# Calculated formation energy, density and mean nearest-neighbour distance of crystals that contain germanium

For 16 crystals that contain germanium I calculated the formation energy, density and mean nearest-neighbour distance with SevenNet-0+D3(BJ), using SevenNet 0.13.0, and the following table sets out the results. The mean atomic mass in the table is not a result of the calculations. It follows directly from the formula.

| crystal | mean atomic mass (u) | formation energy (eV/atom) | density (g/cm³) | mean nearest-neighbour distance (Å) |
|---|---|---|---|---|
| K2GePbO4 (C2) | 52.8 | -1.68 | 4.976 | 2.0834 |
| SiGeSn2O8 (Pmmm) | 38.8 | -1.88 | 6.058 | 1.9128 |
| SiGe2SnO8 (Cmm2) | 35.0 | -1.96 | 5.920 | 1.8607 |
| In2SiGeO7 (Cm) | 40.2 | -2.04 | 5.258 | 1.7658 |
| YScSiGeO7 (P1) | 31.5 | -2.99 | 4.101 | 1.7737 |
| Cd4Si3GeN8 (P1) | 44.9 | -0.54 | 6.085 | 1.8859 |
| Si3GeO8 (C2) | 23.7 | -2.56 | 2.817 | 1.6383 |
| Ca12Si3GeO4 (Pmm2) | 35.1 | -1.62 | 2.861 | 2.4903 |
| GeO2 (P3_221) | 34.9 | -1.70 | 4.260 | 1.7617 |
| SrCa2Ga3Ge3H3 (R3) | 49.8 | -0.52 | 4.721 | 2.1008 |
| GePbO4 (Cmmm) | 57.3 | -1.25 | 8.028 | 1.9591 |
| SiGe3O8 (P2) | 31.2 | -1.96 | 5.800 | 1.8300 |
| Zn2GeO4 (spinel) | 38.2 | -1.59 | 5.993 | 1.8882 |
| SiGeO4 (P6_3mc) | 27.5 | -2.17 | 2.398 | 1.6289 |
| GePbO4 (Pmn2_1) | 57.3 | -1.26 | 7.975 | 1.9820 |
| ZrSi2GeO8 (Cmm2) | 29.0 | -2.53 | 5.023 | 1.8312 |

Where the formation energy is higher, the mean nearest-neighbour distance is mostly larger as well. Not every pair fits. For Cd4Si3GeN8 and K2GePbO4 the formation energy is -0.54 eV/atom and -1.68 eV/atom, the mean nearest-neighbour distance 1.8859 Å and 2.0834 Å, so Cd4Si3GeN8 has the smaller mean nearest-neighbour distance in spite of its higher formation energy. I would single out Ca12Si3GeO4 and Zn2GeO4: close in formation energy (-1.62 eV/atom, -1.59 eV/atom), clearly apart in mean nearest-neighbour distance (2.4903 Å, 1.8882 Å). If we sort the table by mean nearest-neighbour distance, SiGeO4 comes at one end with 1.6289 Å and Ca12Si3GeO4 at the other with 2.4903 Å.